### Point defects in crystals that contain hydrogen: change in volume per atom and maximum gap near the Fermi level

The table that follows gathers 6 point defects in crystals that contain hydrogen together with their change in volume per atom and maximum gap near the Fermi level. The values are not measured but calculated, with PBEsol as implemented in VASP.

```
crystal,crystal structure,defect,change in volume (%),max. gap near the Fermi level (eV)
SrH2,fluorite,"Y-doped, cell of 48 atoms",-2.61,0.29
LiH,R-3m,"Mg-doped, −2.4% biaxial strain in the (111) plane, cell of 54 atoms",0.56,2.74
AlHO2,Pnma,25% Mg,4.61,5.90
RbGaSbH,P3m1,"Te-doped, cell of 36 atoms",1.20,0.58
LaH2F,P6/mmm,12.5% O,1.97,2.64
Li2PtH4,I4/mmm,"Ag-doped, cell of 28 atoms",-0.10,0.77
```

The largest change in volume per atom in the table belongs to AlHO2 with 25% Mg and the smallest to Y-doped SrH2. There is a tendency, though not a strict one, for the maximum gap near the Fermi level to increase with the change in volume per atom. Consider Te-doped RbGaSbH and Mg-doped LiH. The change in volume per atom is 1.20 % for Te-doped RbGaSbH and 0.56 % for Mg-doped LiH, so Te-doped RbGaSbH has the larger change in volume per atom. Its maximum gap near the Fermi level, however, is smaller: 0.58 eV, as against 2.74 eV.